We ran r2SCAN+D3(BJ) calculations in the unnamed plane-wave code for 13 point defects in crystals that contain selenium. The table shows the resulting distance to the site's neighbours and change in volume per atom.

```
crystal      crystal structure                                                                  defect  mean distance to neighbours (Å)  change in volume (%)
AlCuSeS                     Cm  As-doped, −2.25% biaxial strain in the (11-20) plane, cell of 36 atoms                             2.40                 -0.25
NbSe2                 P6_3/mmc                                               S-doped, cell of 24 atoms                             2.45                 -0.66
BeCdHgSe3                 P3m1                                              Al-doped, cell of 24 atoms                             2.50                  3.63
In8TeSe6S                   Cm                                                                12.5% Zn                             2.50                 -3.14
SnSe2                CdI2 type                                               B-doped, cell of 27 atoms                             2.53                  0.39
GaIn3Te2Se2               P3m1                                                                16.7% Si                             2.57                 -2.28
Ta2Se3S                   P3m1                                              As-doped, cell of 24 atoms                             2.58                 -0.77
SnSeS                     P3m1                                               P-doped, cell of 27 atoms                             2.61                 -2.25
Ga2Tl2TeSe3                R3m                                                                8.33% Sb                             2.62                  0.02
InSe                  P6_3/mmc                                              Zr-doped, cell of 32 atoms                             2.68                 -0.64
Hf2TeSe2S                 P3m1                                                                11.1% Br                             2.79                 -0.39
Sb2TeSe2                   R3m                                              As-doped, cell of 35 atoms                             2.91                 -0.88
ZrTiSe4                   P2/m                                                                6.25% Bi                             2.95                  0.56
```

Sorting by distance to the site's neighbours does not bring any clear order into the change in volume per atom. The largest change in volume per atom in the table belongs to Al-doped BeCdHgSe3, at 3.63 %. The smallest belongs to In8TeSe6S with 12.5% Zn, at -3.14 %.